### Crystals that contain platinum: Drude plasma energy and volume per atom

The Drude plasma energy and volume per atom of 13 crystals that contain platinum are given in the table below. None of these values is measured: each was calculated with PBEsol in VASP. It should be remembered that these calculations cannot tell us whether every one of these crystals can be made. Some are known only on paper.

| crystal | structure | Drude plasma energy (eV) | volume per atom (Å³) |
|---|---|---|---|
| MgGa3Pt | I4mm | 6.3 | 17.53 |
| AgPt | Pmmm | 5.4 | 15.68 |
| Li2Pt | P6/mmm | 5.8 | 13.12 |
| FePt3 | Cu3Au type | 5.9 | 14.34 |
| LaPt5 | P6/mmm | 4.9 | 18.25 |
| FeCoNiPt | Pmm2 | 5.6 | 11.94 |
| LaPt | Cmcm | 5.3 | 24.31 |
| Fe2CoPt | I4/mmm | 5.9 | 12.14 |
| NiPt | WC type | 6.2 | 13.05 |
| Pt3Si2 | P-3m1 | 7.2 | 15.75 |
| PtSi | Pmma | 6.1 | 14.26 |
| Ni2Pt2SiGe | P4mm | 3.6 | 12.98 |
| TiNbPtRu | P4mm | 3.9 | 15.22 |

No clear trend links the Drude plasma energy to the volume per atom in this set of results.